For each of 11 crystals that contain germanium, the file records the mean nearest-neighbour distance, shear modulus, transverse speed of sound and density as calculated with PET-OMat-S using UPET.

```
crystal,structure,mean nearest-neighbour distance (Å),shear modulus (GPa),transverse speed of sound (km/s),density (g/cm³)
RbGeBr3,cubic perovskite,3.02,10.9,1.69,3.804
Zn2Ge2SbP3,C2,2.40,40.4,2.99,4.525
Si4GeSn,I-4m2,2.43,45.4,3.54,3.626
Ti2Ta2Si3Ge,Pmm2,2.60,57.6,2.68,8.042
PdIrGe2,P2_1/c,2.49,60.6,2.31,11.340
Cr6GeSn,P-3m1,2.48,66.5,2.91,7.874
Zn2Ru4GeSn,P4/mmm,2.65,72.3,2.65,10.322
Si4GeSn2C5,P3m1,1.98,78.9,4.06,4.783
HfMn3Fe3SiGe5,P2,2.51,85.8,3.20,8.385
Re2SiGe,P2_1,2.44,88.2,2.55,13.541
VCo6Ge6,P6/mmm,2.44,94.0,3.36,8.323
```

- On the whole, density and shear modulus rise together: where the density is higher, the shear modulus tends to be higher as well.
- PdIrGe2 and Si4GeSn2C5 go against this tendency. The density of PdIrGe2 is higher (11.340 g/cm³ compared with 4.783 g/cm³), but its shear modulus, at 60.6 GPa, is lower than the 78.9 GPa of Si4GeSn2C5.
- VCo6Ge6 has the highest shear modulus of all entries, at 94.0 GPa. At the other end is RbGeBr3, with 10.9 GPa.